### Crystals of four elements: calculated mean nearest-neighbour distance, formation energy and density

In what follows, 14 crystals of four elements are compared by their mean nearest-neighbour distance, formation energy and density, all calculated with RPBE+D3 in VASP.

| crystal | mean nearest-neighbour distance (Å) | formation energy (eV/atom) | density (g/cm³) |
|---|---|---|---|
| Si2GeSnO8 (P1) | 1.714 | -2.028 | 3.1 |
| AlGaIn2O6 (P-6m2) | 1.987 | -1.927 | 6.0 |
| ZnCdSn2O6 (R3) | 2.078 | -1.488 | 6.7 |
| ZnCdSiS4 (Imma) | 2.365 | -0.564 | 4.1 |
| ZnCdGeS4 (Imma) | 2.438 | -0.455 | 4.4 |
| Cu2ZnSnSe4 (I-4) | 2.439 | -0.390 | 5.6 |
| AlGaIn2S6 (P-6m2) | 2.455 | -0.695 | 4.0 |
| AlGaIn2Se6 (P-6m2) | 2.599 | -0.508 | 5.3 |
| In6Sb3AsP2 (P31m) | 2.670 | -0.140 | 5.2 |
| AlGaCdTe4 (I-4) | 2.676 | -0.431 | 5.2 |
| In6Sb3As2P (P31m) | 2.685 | -0.151 | 5.3 |
| Ag3Bi2SbS6 (P-3m1) | 2.803 | -0.303 | 6.6 |
| Bi2TeSeS (Pm) | 2.910 | -0.330 | 7.1 |
| BiSbTe2Se (R3m) | 3.001 | -0.222 | 6.8 |

With -0.140 eV/atom, In6Sb3AsP2 has the highest formation energy in the table, and Si2GeSnO8 has the lowest, at -2.028 eV/atom. Crystals with a higher formation energy mostly have a larger mean nearest-neighbour distance as well. For In6Sb3AsP2, the formation energy of -0.140 eV/atom exceeds the -0.330 eV/atom of Bi2TeSeS, yet its mean nearest-neighbour distance is smaller, 2.670 Å against 2.910 Å, contrary to the trend. In the series AlGaIn2O6 -1.927 eV/atom, AlGaIn2S6 -0.695 eV/atom, AlGaIn2Se6 -0.508 eV/atom, the formation energy increases steadily from one member to the next.